# Calculated longitudinal speed of sound and maximum zone-centre phonon frequency without LO shift of crystals of space group C2/c

The longitudinal speed of sound and maximum zone-centre phonon frequency without LO shift were calculated for 7 crystals of space group C2/c. The method is PET-OMAD-S. The program is UPET.

```
crystal,longitudinal speed of sound (km/s),"max. phonon at Γ, no LO shift (cm⁻¹)"
LaNbO4,5.281,759.96
K2As4S7,3.245,379.92
K2Bi4S7,2.459,310.75
AuSb4,2.994,141.42
Si5Sn3,5.056,464.01
Hf4CN3,5.879,646.35
NbAlO4,8.084,759.67
```

The largest value of the longitudinal speed of sound is 8.084 km/s, for NbAlO4. The smallest is 2.459 km/s, for K2Bi4S7. The longitudinal speed of sound and the maximum zone-centre phonon frequency without LO shift tend to rise together. A higher longitudinal speed of sound mostly goes with a higher maximum zone-centre phonon frequency without LO shift. One exception is AuSb4. It has a higher longitudinal speed of sound than K2Bi4S7 (2.994 km/s against 2.459 km/s), but a lower maximum zone-centre phonon frequency without LO shift (141.42 cm⁻¹ against 310.75 cm⁻¹).